Calculations with LDA, performed in Quantum ESPRESSO, provide the lattice parameter b, Young's modulus and lattice parameter c of the 6 crystals of space group P2/m gathered in the following table. The mean atomic mass listed in the table follows from the formula alone and was not computed.

| crystal | b (Å) | Young's modulus (GPa) | mean atomic mass (u) | c (Å) |
|---|---|---|---|---|
| SrCaBrN | 3.73 | 92 | 55 | 7.322 |
| YScIn2N4 | 3.30 | 256 | 52 | 5.720 |
| YAlIn2N4 | 3.26 | 270 | 50 | 5.555 |
| YScGaInN4 | 3.25 | 215 | 47 | 5.638 |
| Sc2AlInN4 | 3.13 | 342 | 36 | 5.421 |
| YSc2AlN4 | 3.15 | 355 | 33 | 5.496 |

Crystals with a higher Young's modulus tend to have a smaller lattice parameter c. Not every pair follows this pattern. Although YScIn2N4 has a higher Young's modulus than YScGaInN4, 256 GPa versus 215 GPa, its lattice parameter c of 5.720 Å is larger than that of YScGaInN4, which is 5.638 Å. The mean Young's modulus is 322 GPa among the 3 crystals that contain aluminium and 188 GPa among the remaining ones.